For 9 point defects in crystals that contain yttrium, the maximum gap near the Fermi level, maximum shift of a host atom, defect formation energy and outward shift of the neighbours were calculated with r2SCAN, using VASP, and are listed below.

```
crystal   crystal structure                                            defect  max. gap near the Fermi level (eV)  max. shift of a host atom (Å)  defect formation energy (eV)  mean outward shift of neighbours (Å)
LaYO3                  P3m1                      La vacancy, cell of 29 atoms                                 4.4                          0.644                        13.568                                  0.31
Y2ScAlO6                R-3                      Al vacancy, cell of 39 atoms                                 4.3                          0.547                        13.155                                  0.15
YNbO4                  P2_1         O vacancy (site 1 of 4), cell of 23 atoms                                 3.0                          0.287                         5.823                                  0.08
LaYAl2O6               Imm2                      Al vacancy, cell of 39 atoms                                 4.3                          0.234                        13.151                                  0.12
YSc5N6                 P2/m         N vacancy (site 3 of 4), cell of 23 atoms                                 0.6                          0.108                         4.066                                  0.06
Y3Au3Sb4              I-43d               Au-on-Sb antisite, cell of 40 atoms                                 0.4                          0.102                         1.261                                  0.06
Y3ScO6                   R3         O vacancy (site 1 of 2), cell of 29 atoms                                 3.0                          0.100                         7.162                                  0.06
YSc3AlN5                 Cm  Y-on-Sc antisite (site 1 of 3), cell of 30 atoms                                 0.6                          0.098                         0.995                                  0.07
YH2Cl                P6/mmm                      Cl vacancy, cell of 31 atoms                                 0.7                          0.090                         4.778                                  0.09
```

Of all entries, the La vacancy in LaYO3 has the largest maximum gap near the Fermi level (4.4 eV) and the Au-on-Sb antisite in Y3Au3Sb4 the smallest maximum gap near the Fermi level (0.4 eV). Across the table, the defect formation energy mostly increases with the maximum gap near the Fermi level.

Compared with the Au-on-Sb antisite in Y3Au3Sb4, the Y-on-Sc antisite in YSc3AlN5 has a larger maximum gap near the Fermi level (0.6 eV against 0.4 eV) but a defect formation energy that is lower (0.995 eV against 1.261 eV). This pair runs against the tendency. For the 5 crystals that contain oxygen, the mean maximum gap near the Fermi level is 3.8 eV. The remaining entries average 0.6 eV.

Each defect is neutral, and its energy assumes that atoms are exchanged with the pure elements.